Calculated maximum zone-centre phonon frequency without LO shift and minimum optical phonon frequency for crystals that contain tellurium

So what's in the table: 12 crystals that contain tellurium, with maximum zone-centre phonon frequency without LO shift and minimum optical phonon frequency for each, worked out using PET-OMat-S in UPET.

```
crystal               max. phonon at Γ, no LO shift (cm⁻¹)  min. optical phonon at Γ (cm⁻¹)
MgNiTe4 (P2_1/c)                                    239.36                               50
Zn2Pb2TeSe3 (Fmm2)                                  178.21                               39
SnPb2Te2Se (Imm2)                                   112.25                              -30
Pb3TeSe2 (I4/mmm)                                   108.06                              -31
Sn2Pb6Te5Se3 (Amm2)                                 125.06                              -34
Zn3TeSe2 (P-3m1)                                    158.47                              -51
PtGeSb2TeSe4 (Cm)                                   193.27                              -72
Mg2Ge2Te3Se (P4/mmm)                                235.54                             -101
Sc2GeTe2S2 (Imm2)                                   288.09                             -117
Al4TeSe2S (Cm)                                      433.13                             -118
In2GeTe2S2 (Imm2)                                   266.24                             -134
MoTe3O12 (Cmmm)                                     874.32                             -315
```

Of all the crystals listed, MgNiTe4 comes out with the highest minimum optical phonon frequency, 50 cm⁻¹, while MoTe3O12 has the lowest, -315 cm⁻¹. Maximum zone-centre phonon frequency without LO shift and minimum optical phonon frequency mostly pull in opposite directions in this table.

MgNiTe4 and Sn2Pb6Te5Se3 don't follow the trend. The maximum zone-centre phonon frequency without LO shift of MgNiTe4 is 239.36 cm⁻¹, that of Sn2Pb6Te5Se3 125.06 cm⁻¹, yet MgNiTe4 has the higher minimum optical phonon frequency: 50 cm⁻¹ against -34 cm⁻¹. Of the crystals listed, 4 contain lead. Their minimum optical phonon frequency averages -14 cm⁻¹, against -107 cm⁻¹ for the remaining ones. The maximum zone-centre phonon frequency without LO shift of MgNiTe4 is 239.36 cm⁻¹, that of Mg2Ge2Te3Se is 235.54 cm⁻¹, so hardly any difference. Their minimum optical phonon frequency, though, is 50 cm⁻¹ versus -101 cm⁻¹.

In this table, a negative phonon frequency is how an imaginary frequency gets written down. If you see one, the structure isn't stable in this form.